Table of minimum direct gap, ionisation energy and mean nearest-neighbour distance for films that contain germanium

The table lists the minimum direct gap, ionisation energy and mean nearest-neighbour distance of 6 films that contain germanium, calculated with PBEsol in the unnamed plane-wave code.

\begin{tabular}{lrrrrr}
\hline
crystal & crystal structure & film & minimum direct gap (eV) & ionisation energy (eV) & mean nearest-neighbour distance (Å) \\
\hline
Ge3N4(0001) & P6\_3/m & 7.7 Å & 0.843 & 5.984 & 1.798 \\
MgAg2GeTe4(100) & I-42m & 15.8 Å & 0.405 & 5.502 & 2.649 \\
Cd3HgGe4N8(010) & – & 14 Å, Hg at the surface & 1.144 & 5.920 & 1.928 \\
GeN2(001) & Pa-3 & 4.7 Å & 1.580 & 5.095 & 1.605 \\
Sc2GeTe3Se(010) & Imm2 & 8.7 Å & 0.672 & 4.495 & 2.692 \\
Ga2GeTe(110) & I-42d & 4.2 Å & 1.154 & 5.018 & 2.487 \\
\hline
\end{tabular}

In most cases, a crystal with a larger minimum direct gap has a smaller mean nearest-neighbour distance. Compared with Ge3N4(0001), Ga2GeTe(110) has the larger minimum direct gap (1.154 eV against 0.843 eV) and still the larger mean nearest-neighbour distance (2.487 Å against 1.798 Å). A mean minimum direct gap of 0.744 eV holds for the 3 crystals that contain tellurium, and one of 1.189 eV for the others. With almost equal minimum direct gap, 1.144 eV for Cd3HgGe4N8(010) and 1.154 eV for Ga2GeTe(110), the two differ clearly in mean nearest-neighbour distance: 1.928 Å against 2.487 Å. The largest minimum direct gap is found for GeN2(001) and the smallest for MgAg2GeTe4(100), with 1.580 eV and 0.405 eV.